The table below lists the effective hole mass and Debye temperature of 9 crystals with the cubic perovskite structure, all calculated with PBE in CP2K.

| crystal | hole mass (mₑ) | elastic Debye temperature (K) |
|---|---|---|
| PbTiO3 | 0.4 | 485 |
| RbPbI3 | 0.1 | 110 |
| CsPbBr3 | 0.2 | 130 |
| SrHfS3 | 0.6 | 330 |
| BaTiO3 | 1.1 | 598 |
| BaZrO3 | 1.2 | 519 |
| CsPbCl3 | 0.2 | 156 |
| ZrSnO3 | 0.4 | 487 |
| KSnF3 | 0.3 | 246 |

Among these crystals, BaTiO3 has the highest Debye temperature (598 K). The lowest value, 110 K, is found for RbPbI3. As a general pattern, the Debye temperature tends to be higher where the effective hole mass is larger. Some crystals may not follow it. Exceptions do occur, such as SrHfS3 compared with ZrSnO3. With 0.6 mₑ against 0.4 mₑ, SrHfS3 has the larger effective hole mass, but its Debye temperature (330 K) is lower than that of ZrSnO3 (487 K). If we average separately, the 4 crystals that contain oxygen reach a mean Debye temperature of 522 K, and the rest reach 194 K.